## Calculated density and net spin moment per atom of crystals that contain iron

The table below lists the density and net spin moment per atom of 14 crystals that contain iron, which I calculated with r2SCAN in VASP.

```
crystal            structure  density (g/cm³)  net moment per atom (μB)
FeCoNi                  Pmm2             8.67                       1.8
Ba2FePbO6              Fm-3m             7.57                       0.4
Fe2Ni9Pt                Cmmm            10.30                       1.1
Fe4Co3Pd                Cmmm             8.71                       2.3
GaFeO3      cubic perovskite             5.61                       0.6
LaFeBi2O6                 R3             7.87                       0.5
SrHfFe2O6                 R3             6.69                       0.0
LiLa2FeO6                R-3             6.46                       0.3
CaLaTiFeO6             F-43m             5.33                       0.5
FeCo3                 P4/mmm             8.73                       2.0
TaFe2W               Heusler            14.15                       0.8
FeRu2Si              Heusler             9.36                       1.0
NaFeSb2O6                 R3             5.05                       0.5
TiFeCu2Se4             I-42m             5.18                       0.0
```

Of the crystals in the table, 3 contain cobalt. Their mean net spin moment per atom is 2.0 μB, against 0.5 μB for the remaining ones. Where the density is higher, the net spin moment per atom is mostly larger as well. I would point to SrHfFe2O6 and NaFeSb2O6 as a case that goes against this. Although SrHfFe2O6 has the higher density (6.69 g/cm³, compared with 5.05 g/cm³), its net spin moment per atom (0.0 μB) is smaller than that of NaFeSb2O6 (0.5 μB). Here is another case that does not fit. Compared with Fe4Co3Pd, TaFe2W has the higher density, 14.15 g/cm³ against 8.71 g/cm³, and still its net spin moment per atom is smaller: 0.8 μB as opposed to 2.3 μB.